Listed here are 13 crystals that contain niobium with their density and mean nearest-neighbour distance, all calculated at the WC level using SIESTA 5.4.2.

```json
[
  {"crystal": "NbVO5", "structure": "Cm", "density (g/cm³)": 4.082, "mean nearest-neighbour distance (Å)": 1.7760},
  {"crystal": "Zr2TiNbO8", "structure": "I-4", "density (g/cm³)": 5.756, "mean nearest-neighbour distance (Å)": 1.9509},
  {"crystal": "LiNbO3", "structure": "C2/m", "density (g/cm³)": 4.087, "mean nearest-neighbour distance (Å)": 1.9791},
  {"crystal": "NbRuCN", "structure": "P-6m2", "density (g/cm³)": 7.603, "mean nearest-neighbour distance (Å)": 2.0442},
  {"crystal": "ZrHfNb2O8", "structure": "Pm", "density (g/cm³)": 7.351, "mean nearest-neighbour distance (Å)": 2.0724},
  {"crystal": "Ba2NbFeO6", "structure": "P4/mmm", "density (g/cm³)": 6.524, "mean nearest-neighbour distance (Å)": 2.1435},
  {"crystal": "Sr3Nb2SnO9", "structure": "P-3m1", "density (g/cm³)": 5.915, "mean nearest-neighbour distance (Å)": 2.1807},
  {"crystal": "Sr2NbSnO6", "structure": "P4/mmm", "density (g/cm³)": 5.887, "mean nearest-neighbour distance (Å)": 2.1914},
  {"crystal": "SrHfNbPbO6", "structure": "F-43m", "density (g/cm³)": 8.103, "mean nearest-neighbour distance (Å)": 2.1928},
  {"crystal": "NbCo6W", "structure": "P-6m2", "density (g/cm³)": 11.505, "mean nearest-neighbour distance (Å)": 2.4611},
  {"crystal": "TaNb3P4", "structure": "C2", "density (g/cm³)": 7.736, "mean nearest-neighbour distance (Å)": 2.5217},
  {"crystal": "TaNbCo6", "structure": "P4/mmm", "density (g/cm³)": 11.198, "mean nearest-neighbour distance (Å)": 2.5429},
  {"crystal": "TaNb3Ge4Sb2As2", "structure": "I4mm", "density (g/cm³)": 8.744, "mean nearest-neighbour distance (Å)": 2.7127}
]
```

On the whole, the mean nearest-neighbour distance is larger where the density is higher. Not every pair fits. NbRuCN has a density of 7.603 g/cm³ and Sr2NbSnO6 one of 5.887 g/cm³, yet the mean nearest-neighbour distance of NbRuCN (2.0442 Å) is smaller than that of Sr2NbSnO6 (2.1914 Å). Likewise, ZrHfNb2O8 has a higher density than Sr3Nb2SnO9 (7.351 g/cm³ and 5.915 g/cm³ respectively), although the mean nearest-neighbour distance of ZrHfNb2O8, 2.0724 Å, is smaller than that of Sr3Nb2SnO9, 2.1807 Å. At the top end, TaNb3Ge4Sb2As2 reaches a mean nearest-neighbour distance of 2.7127 Å, and at the bottom end NbVO5 has 1.7760 Å.